Calculated formation energy and volume per atom of crystals of space group P6_3/mmc

We calculated the formation energy and volume per atom of 9 crystals of space group P6_3/mmc with LDA, using the unnamed plane-wave code, and collect the results in the table below.

| crystal | formation energy (eV/atom) | volume per atom (Å³) |
|---|---|---|
| GeO2 | -1.7236 | 20.403 |
| SiO2 | -3.0964 | 16.731 |
| HgPd3 | -0.1560 | 15.250 |
| LaMg2Cu9 | -0.1531 | 13.907 |
| MnPtGe | -0.1770 | 13.889 |
| Os3Ge | 0.5092 | 13.863 |
| CeMg2Cu9 | -0.1299 | 13.641 |
| Ru3Mo | -0.0622 | 13.539 |
| Cr3Ge | 0.0166 | 11.512 |

The largest volume per atom in the table belongs to GeO2 (20.403 Å³) and the smallest volume per atom to Cr3Ge (11.512 Å³). A larger volume per atom is, for most of the crystals, accompanied by a lower formation energy. This trend is not without exceptions. Os3Ge has a larger volume per atom than Ru3Mo (13.863 Å³ against 13.539 Å³), yet its formation energy is higher (0.5092 eV/atom against -0.0622 eV/atom).